## Survey of effective electron mass, effective hole mass and minimum direct gap across crystals of space group R3

The table below lists the effective electron mass, effective hole mass and minimum direct gap of 7 crystals of space group R3, calculated with PBE in CP2K. All structures were first relaxed using PBEsol, and the present calculations were performed on these relaxed structures. The mean atomic mass is determined by the formula of each crystal and is therefore independent of the calculations.

<table>
<tr><th>crystal</th><th>electron mass (mₑ)</th><th>hole mass (mₑ)</th><th>mean atomic mass (u)</th><th>minimum direct gap (eV)</th></tr>
<tr><td>LaSc2BiO6</td><td>0.67</td><td>7.17</td><td>53</td><td>2.954</td></tr>
<tr><td>MgZn5Se6</td><td>0.11</td><td>0.30</td><td>69</td><td>1.483</td></tr>
<tr><td>MgZn5Te6</td><td>0.10</td><td>0.24</td><td>93</td><td>1.308</td></tr>
<tr><td>Mg2SiGeO6</td><td>0.40</td><td>2.26</td><td>25</td><td>4.765</td></tr>
<tr><td>Ti3Si3N8</td><td>1.65</td><td>1.60</td><td>24</td><td>1.712</td></tr>
<tr><td>MgZn5S6</td><td>0.19</td><td>0.48</td><td>45</td><td>2.353</td></tr>
<tr><td>MgZn5O6</td><td>0.19</td><td>0.59</td><td>37</td><td>1.141</td></tr>
</table>

The data suggest a general tendency: where the effective hole mass is larger, the minimum direct gap is usually larger too. An exception is MgZn5O6. Its effective hole mass (0.59 mₑ) is larger than that of MgZn5Se6 (0.30 mₑ), yet its minimum direct gap, 1.141 eV, is smaller than the 1.483 eV of MgZn5Se6. Along the series MgZn5O6 1.141 eV, MgZn5S6 2.353 eV, MgZn5Se6 1.483 eV, MgZn5Te6 1.308 eV, in which one element moves down a group of the periodic table, the minimum direct gap does not change in one direction throughout.